# Crystals of 5 elements: mean nearest-neighbour distance, formation energy and net spin moment per atom

The mean nearest-neighbour distance, formation energy and net spin moment per atom were calculated for 12 crystals of 5 elements. The method is PBEsol. The program is VASP. Mean atomic mass is fixed by the formula. It is not an output of the calculations.

| crystal | mean nearest-neighbour distance (Å) | mean atomic mass (u) | formation energy (eV/atom) | net moment per atom (μB) |
|---|---|---|---|---|
| Mn2AlInCd2Cu2 (P4mm) | 2.6909 | 75.45 | 0.08 | 0.74 |
| Ti2CoCu2Pt2Ru (Pmmm) | 2.5801 | 96.62 | −0.51 | 0.00 |
| MnFe2CoNi2Pd2 (Pmmm) | 2.5537 | 69.47 | 0.02 | 1.53 |
| InCo3Cu3Ag3Pd2 (P3m1) | 2.5191 | 84.89 | 0.19 | 0.40 |
| Fe3Co3Ni3PdPt2 (Pm) | 2.4755 | 84.75 | −0.03 | 1.32 |
| FeCoSb2PS (Pm) | 2.3158 | 70.22 | −0.37 | 0.12 |
| Sr3ZrTiRuO9 (P3m1) | 2.1205 | 43.13 | −2.87 | 0.13 |
| SrCaHfIrO6 (I-4) | 2.1012 | 59.44 | −2.60 | 0.09 |
| SrFeSnBiO6 (F-43m) | 2.0927 | 56.71 | −1.47 | 0.29 |
| Mn6ZnAgCN (P4mm) | 2.0468 | 52.89 | −0.09 | 1.10 |
| LiNi3AgSnO8 (R3m) | 1.9446 | 38.40 | −1.07 | 0.13 |
| CdCuSiGeO6 (R3) | 1.8722 | 37.27 | −1.65 | 0.10 |

The formation energy and the net spin moment per atom tend to rise together. A higher formation energy mostly goes with a larger net spin moment per atom. The tendency does not hold for Ti2CoCu2Pt2Ru and Sr3ZrTiRuO9. The formation energy of Ti2CoCu2Pt2Ru is higher (−0.51 eV/atom, against −2.87 eV/atom for Sr3ZrTiRuO9). Its net spin moment per atom is smaller (0.00 μB, against 0.13 μB). The mean net spin moment per atom is 1.12 μB for the crystals that contain manganese. There are 3 of them. The mean for all other crystals is 0.29 μB.

Calculations like these cannot tell whether every crystal here can be made. Some are known only on paper.